**Values of formation energy, elastic constant C33, maximum zone-centre phonon frequency without LO shift and effective electron mass for crystals of three elements**

This table covers 6 crystals of three elements. For each crystal it gives formation energy, elastic constant C33, maximum zone-centre phonon frequency without LO shift and effective electron mass, as calculated with LDA in SIESTA.

```
crystal           formation energy (eV/atom)  C33 (GPa)  max. phonon at Γ, no LO shift (cm⁻¹)  electron mass (mₑ)
In3BiO6 (R3)                          -1.858        171                                 595.5               0.769
Ca2BiI (P3m1)                         -1.347         54                                 214.7               0.599
LiYO2 (P6_3/mmc)                      -3.219        232                                 911.5               0.493
CaPbSe2 (R-3m)                        -1.377         91                                 207.0               0.191
Zn2AsI (R3m)                          -0.268         56                                 275.6               0.074
AlAuTe2 (I-42d)                       -0.128         75                                 322.1               0.045
```

A higher maximum zone-centre phonon frequency without LO shift mostly goes with a higher elastic constant C33. This is a tendency, not a strict rule. The tendency fails for Zn2AsI and CaPbSe2. The maximum zone-centre phonon frequency without LO shift is 275.6 cm⁻¹ for Zn2AsI and 207.0 cm⁻¹ for CaPbSe2. The elastic constant C33 is 56 GPa for Zn2AsI and 91 GPa for CaPbSe2, so that of Zn2AsI is lower.